The table below collects the surface energy, band gap and electron affinity of 7 films that contain oxygen, all of which were calculated with PBE in SIESTA.

\begin{tabular}{lrrrrr}
\hline
crystal & crystal structure & film & surface energy (J/m²) & band gap (eV) & electron affinity (eV) \\
\hline
ZrTiO4(100) & Pmma & 5.8 Å & 0.8 & 2.2 & 4.085 \\
SnSiO4(100) & P-42\_1m & 8.9 Å & 0.9 & 1.4 & 5.974 \\
GeSnO4(010) & Cmmm & 10.0 Å & 1.0 & 0.8 & 6.354 \\
TiZnO3(11-20) & R3c & 5.1 Å & 1.1 & 2.8 & 3.756 \\
YNbO4(010) & C2/c & 5.5 Å & 1.1 & 4.0 & 3.000 \\
ZnO(11-20) & wurtzite & 9.9 Å & 1.1 & 1.5 & 4.481 \\
SiO2(010) & Pna2\_1 & 7.1 Å & 1.9 & 3.7 & 4.432 \\
\hline
\end{tabular}

Looking across the table, the electron affinity is mostly smaller where the band gap is larger, even if this does not hold for every pair of crystals. An exception can be seen in SiO2(010) compared with ZrTiO4(100), since SiO2(010) has a larger band gap (3.7 eV as opposed to 2.2 eV) but a larger electron affinity (4.432 eV as opposed to 4.085 eV). Within this set, YNbO4(010) has the largest band gap, at 4.0 eV, whereas GeSnO4(010) has the smallest band gap, at 0.8 eV.